Table of films that contain zirconium with density of states near the Fermi level and work function

This table covers 12 films that contain zirconium. It shows the density of states near the Fermi level and work function of each. The values were computed with LDA, using GPAW. Before these calculations, the structures had been relaxed with PBEsol.

```
crystal	crystal structure	film	DOS within 0.2 eV of the Fermi level (states/eV per atom)	work function (eV)
ZrTiSi2(010)	Pmn2_1	6.7 Å	0.6	3.0
LiZr(100)	P4/nmm	9.0 Å	0.9	3.2
ZrTiSi4(110)	C2/m	10.5 Å	0.4	3.4
ZrTa2(100)	I4/mmm	8.4 Å	1.4	3.7
Zr5Ti2Be3B5(11-20)	–	8 Å, Ti at the surface	0.7	3.8
ZrIr2MoSi2(010)	Pmc2_1	14.5 Å	0.7	4.1
ZrAg(001)	P4/nmm	6.5 Å	2.1	4.2
Sc3Zr3Al2(111)	–	10 Å, Zr at the surface	1.4	4.2
LiZrSiAs(100)	P4/nmm	5.4 Å	0.5	4.3
ZrGaH3(001)	Cmcm	5.5 Å	0.3	4.5
Zr5Be3Ga2B5(11-20)	–	8 Å, Ga at the surface	0.5	4.7
ZrCo2Si2(100)	I4/mmm	7.4 Å	1.0	4.8
```

The highest density of states near the Fermi level belongs to ZrAg(001), with 2.1 states/eV per atom. The lowest belongs to ZrGaH3(001), with 0.3 states/eV per atom. The work function does not follow the density of states near the Fermi level in any clear way here.